**Values of formation energy, maximum zone-centre phonon frequency without LO shift and transverse speed of sound for a set of crystals that contain arsenic**

Here are 10 crystals that contain arsenic with their formation energy, maximum zone-centre phonon frequency without LO shift and transverse speed of sound, calculated with PET-OMat-S+D3(BJ) using UPET 0.3.1.

| crystal | formation energy (eV/atom) | max. phonon at Γ, no LO shift (cm⁻¹) | transverse speed of sound (km/s) |
|---|---|---|---|
| GaIn4Sb3As2 (Cm) | −0.091 | 233.12 | 2.01 |
| MgCdSn2As4 (I-4) | −0.155 | 290.78 | 2.03 |
| GaInAs2 (P3m1) | −0.195 | 242.27 | 2.34 |
| GaIn2As2P (I-4m2) | −0.201 | 312.02 | 2.35 |
| Ga4InSbAs4 (R3m) | −0.196 | 260.95 | 2.42 |
| MgGeAs2 (Pna2_1) | −0.211 | 299.83 | 2.44 |
| Ga3BSbAs3 (Cm) | −0.009 | 547.16 | 2.64 |
| Ga5AsP4 (I-4) | −0.380 | 386.18 | 3.31 |
| Al2GaAsP2 (I-4m2) | −0.458 | 445.49 | 3.63 |
| Al2AsP (Pmn2_1) | −0.491 | 435.33 | 3.71 |

Of all the crystals here, Ga3BSbAs3 has the highest formation energy (−0.009 eV/atom) and Al2AsP the lowest (−0.491 eV/atom). Where the formation energy is higher, the transverse speed of sound tends to be lower. Compare Ga3BSbAs3 with GaInAs2. The formation energy of Ga3BSbAs3 is higher (−0.009 eV/atom against −0.195 eV/atom), and still its transverse speed of sound of 2.64 km/s is higher than that of GaInAs2, which is 2.34 km/s. Taking the 4 crystals that contain phosphorus, the mean formation energy is −0.383 eV/atom, against −0.143 eV/atom for the rest.